The following table collects the volume per atom and formation energy for 11 crystals that contain nitrogen. Every entry comes from a calculation with r2SCAN in VASP. Calculations like these do not show whether all of these crystals can be made, and some of them exist only on paper.

| crystal | structure | volume per atom (Å³) | formation energy (eV/atom) |
|---|---|---|---|
| Hf2TaNbN4 | P3m1 | 11.1 | −1.6004 |
| AlGa2InPN3 | Cm | 14.2 | −0.4834 |
| B2PN | P-3m1 | 7.7 | 1.2688 |
| YSc2Al2N5 | R3m | 10.8 | −1.7163 |
| HfW7N8 | Cmmm | 10.6 | −0.0992 |
| LaGeNO2 | Pmma | 11.5 | −2.0603 |
| ZrHfTi2N4 | I-4m2 | 10.8 | −1.9435 |
| Ti2W2CN | Imm2 | 12.5 | −0.6134 |
| Nb3AlCN3 | Pmm2 | 10.4 | −0.9869 |
| Ta2MoN3 | P3 | 11.2 | −1.0277 |
| HfTi2V3N6 | C2/m | 9.5 | −1.5789 |

In this set of crystals, knowing the formation energy tells us little about the volume per atom. If we sort by volume per atom, AlGa2InPN3 comes out on top with 14.2 Å³ and B2PN ends up last with 7.7 Å³.